## Calculated maximum shift of a host atom, defect formation energy and outward shift of the neighbours of silver vacancies in crystals that contain silver

For 15 silver vacancies in crystals that contain silver, the maximum shift of a host atom, defect formation energy and outward shift of the neighbours were calculated with PET-MAD-S 1.6 using UPET 0.3.1, and the results are collected in the table below.

| crystal | crystal structure | defect | max. shift of a host atom (Å) | defect formation energy (eV) | mean outward shift of neighbours (Å) |
|---|---|---|---|---|---|
| Al2AgPd | Heusler | Ag vacancy, cell of 31 atoms | 0.16 | -0.4 | -0.2 |
| TaAgS3 | Cmcm | Ag vacancy, cell of 29 atoms | 0.08 | 0.2 | 0.0 |
| SrAg2 | Imma | Ag vacancy, cell of 23 atoms | 0.12 | 0.3 | 0.0 |
| In2Ag3Au3 | Pmm2 | Ag vacancy (site 1 of 3), cell of 31 atoms | 0.15 | 0.4 | -0.1 |
| Ca2In8Ag | P4/mmm | Ag vacancy, cell of 43 atoms | 0.16 | 0.4 | -0.2 |
| Ag4SnBi | F-43m | Ag vacancy, cell of 23 atoms | 0.25 | 0.5 | -0.1 |
| NiAg2Sn | P4/nmm | Ag vacancy (13-fold site), cell of 31 atoms | 0.07 | 0.5 | 0.0 |
| In2Ag9Au | P4/mmm | Ag vacancy (site 1 of 4), cell of 23 atoms | 0.09 | 0.7 | 0.0 |
| InAgS2 | Fdd2 | Ag vacancy, −1% biaxial strain in the (110) plane, cell of 31 atoms | 0.22 | 0.7 | -0.2 |
| CaAg | Cmcm | Ag vacancy, cell of 23 atoms | 0.09 | 0.7 | 0.0 |
| MgAg3 | I4/mmm | Ag vacancy (site 2 of 2), cell of 31 atoms | 0.10 | 0.8 | 0.0 |
| MgAg2 | C2/m | Ag vacancy (site 2 of 3), cell of 35 atoms | 0.12 | 1.0 | 0.0 |
| AlCu2Ag2 | I4mm | Ag vacancy (next to 8 Ag and 5 Cu), cell of 24 atoms | 0.13 | 1.1 | 0.0 |
| KAgMo2C2 | P-6m2 | Ag vacancy, cell of 23 atoms | 0.05 | 1.4 | 0.0 |
| AgW3 | Cu3Au type | Ag vacancy, cell of 31 atoms | 0.03 | 4.4 | 0.0 |

There is a broad tendency for a larger maximum shift of a host atom to go with a smaller outward shift of the neighbours. The Ag vacancy in Ag4SnBi and the Ag vacancy in Al2AgPd go against this tendency. The Ag vacancy in Ag4SnBi has the larger maximum shift of a host atom (0.25 Å against 0.16 Å), yet its outward shift of the neighbours is larger (-0.1 Å against -0.2 Å). The maximum shift of a host atom ranges from 0.03 Å for the Ag vacancy in AgW3 to 0.25 Å for the Ag vacancy in Ag4SnBi. The defects are neutral, and their energies are for atoms exchanged with the pure elements.